Band gap, effective hole mass and effective electron mass for a set of crystals that contain arsenic

Below are 15 crystals that contain arsenic with their band gap, effective hole mass and effective electron mass, all calculated with PBEsol using VASP.

```json
[
  {"crystal": "Al4GaAs5", "structure": "R3m", "band gap (eV)": 1.2, "hole mass (mₑ)": 0.19, "electron mass (mₑ)": 0.09},
  {"crystal": "Ga5InAs2P4", "structure": "Cm", "band gap (eV)": 0.8, "hole mass (mₑ)": 0.16, "electron mass (mₑ)": 0.08},
  {"crystal": "NbAsO4", "structure": "Pnna", "band gap (eV)": 2.4, "hole mass (mₑ)": 2.69, "electron mass (mₑ)": 1.09},
  {"crystal": "Cd4Si3GeAs4P4", "structure": "P1", "band gap (eV)": 0.9, "hole mass (mₑ)": 0.16, "electron mass (mₑ)": 0.09},
  {"crystal": "KZnAs", "structure": "P-6m2", "band gap (eV)": 0.3, "hole mass (mₑ)": 0.15, "electron mass (mₑ)": 0.05},
  {"crystal": "Al6SbAs3P2", "structure": "P31m", "band gap (eV)": 1.6, "hole mass (mₑ)": 0.32, "electron mass (mₑ)": 0.30},
  {"crystal": "Al4Sb2AsP", "structure": "I-4", "band gap (eV)": 1.1, "hole mass (mₑ)": 0.26, "electron mass (mₑ)": 0.31},
  {"crystal": "Ga3B3As5N", "structure": "P31m", "band gap (eV)": 1.0, "hole mass (mₑ)": 0.27, "electron mass (mₑ)": 0.36},
  {"crystal": "Al3Ga2As3P2", "structure": "Imm2", "band gap (eV)": 1.3, "hole mass (mₑ)": 0.22, "electron mass (mₑ)": 0.20},
  {"crystal": "MgSnAs2", "structure": "I-42d", "band gap (eV)": 0.5, "hole mass (mₑ)": 0.11, "electron mass (mₑ)": 0.05},
  {"crystal": "Al6AsP5", "structure": "Pm", "band gap (eV)": 1.3, "hole mass (mₑ)": 0.33, "electron mass (mₑ)": 0.31},
  {"crystal": "Sn2AsP", "structure": "R3m", "band gap (eV)": 0.4, "hole mass (mₑ)": 0.39, "electron mass (mₑ)": 0.37},
  {"crystal": "Sb3AsS3", "structure": "R3m", "band gap (eV)": 1.4, "hole mass (mₑ)": 1.05, "electron mass (mₑ)": 1.64},
  {"crystal": "Al2In3As5", "structure": "I-4m2", "band gap (eV)": 0.3, "hole mass (mₑ)": 0.07, "electron mass (mₑ)": 0.03},
  {"crystal": "Ca2MgAs2H4O10", "structure": "P-1", "band gap (eV)": 3.9, "hole mass (mₑ)": 3.17, "electron mass (mₑ)": 0.46}
]
```

Of these, Sb3AsS3 has the largest effective electron mass (1.64 mₑ) and Al2In3As5 the smallest effective electron mass (0.03 mₑ). As a tendency, the effective hole mass is larger where the effective electron mass is larger. An exception: Sb3AsS3 has a larger effective electron mass than Ca2MgAs2H4O10 (1.64 mₑ against 0.46 mₑ), and still its effective hole mass of 1.05 mₑ is smaller than that of Ca2MgAs2H4O10, 3.17 mₑ. For the 3 crystals that contain antimony, the mean effective electron mass is 0.75 mₑ. For the rest it is 0.27 mₑ. Calculated with PBEsol, a band gap is usually smaller than the measured one. Whether all these crystals can be made is not shown by such calculations, and some of them exist only on paper.